The volume per atom and Debye temperature of 11 crystals of space group I4/mcm have been calculated with PBEsol, using VASP. The results are collected in the following table.

| crystal | volume per atom (Å³) | elastic Debye temperature (K) |
|---|---|---|
| Al5Co | 15.246 | 513.10 |
| Hf2Si | 18.143 | 375.79 |
| WAs2 | 16.531 | 352.69 |
| SrS2 | 23.109 | 339.59 |
| PdSi2 | 14.672 | 336.78 |
| SrSe2 | 26.746 | 251.30 |
| KHCl2 | 23.091 | 240.81 |
| SrTe2 | 33.461 | 198.38 |
| AlInTe2 | 28.911 | 194.96 |
| InTe | 30.617 | 168.74 |
| GaTlTe2 | 29.466 | 159.61 |

The highest Debye temperature in the table is found for Al5Co (513.10 K), the lowest for GaTlTe2 (159.61 K). Where the Debye temperature is higher, the volume per atom is mostly smaller. Against the trend, a higher Debye temperature is found for Hf2Si than for PdSi2 (375.79 K and 336.78 K), whereas the volume per atom of Hf2Si is larger: 18.143 Å³, compared with 14.672 Å³. SrTe2 and GaTlTe2 also depart from the tendency. Although a higher Debye temperature is obtained for SrTe2 (198.38 K, compared with 159.61 K for GaTlTe2), its volume per atom of 33.461 Å³ is larger than the 29.466 Å³ found for GaTlTe2. The Debye temperature is seen to fall at every step of the series SrS2 339.59 K, SrSe2 251.30 K, SrTe2 198.38 K, in which a single element is replaced by the next one down its group.